Here we have 10 crystals of space group P4/mmm that contain copper, and for each one the minimum optical phonon frequency and elastic constant C12 were calculated with MACE-MPA-0, using MACE.

| crystal | min. optical phonon at Γ (cm⁻¹) | C12 (GPa) |
|---|---|---|
| Al2Ni3Cu | 129.0 | 158.4 |
| AlCoCu2 | 154.5 | 153.8 |
| Ca2CuAsO4 | -286.6 | 144.2 |
| Ti4NiCu5 | 73.1 | 138.0 |
| Ca2CuSbO4 | -150.1 | 113.2 |
| Ca2CuBiO4 | -192.6 | 107.8 |
| Cu2AgIr | -27.8 | 46.5 |
| Al4CuRu | 113.0 | 44.2 |
| Al4NiCu | 90.6 | 38.4 |
| CaCu2PbSe4 | 29.4 | 33.5 |

- AlCoCu2 comes out with the highest minimum optical phonon frequency in the table, 154.5 cm⁻¹, while Ca2CuAsO4 has the lowest, -286.6 cm⁻¹.
- Knowing the minimum optical phonon frequency of a crystal here doesn't tell you much about its elastic constant C12, since the two aren't related in any obvious way.
- In Ca2CuAsO4 -286.6 cm⁻¹, Ca2CuSbO4 -150.1 cm⁻¹, Ca2CuBiO4 -192.6 cm⁻¹, one element steps down its group while the rest stay put, and the minimum optical phonon frequency goes up at some steps and down at others.
- The 3 crystals that contain oxygen have a mean minimum optical phonon frequency of -209.8 cm⁻¹, while the others average 80.3 cm⁻¹.

One thing to watch in this table is how imaginary frequencies are written. They show up as negative numbers, and any negative entry tells us the structure isn't stable in this form.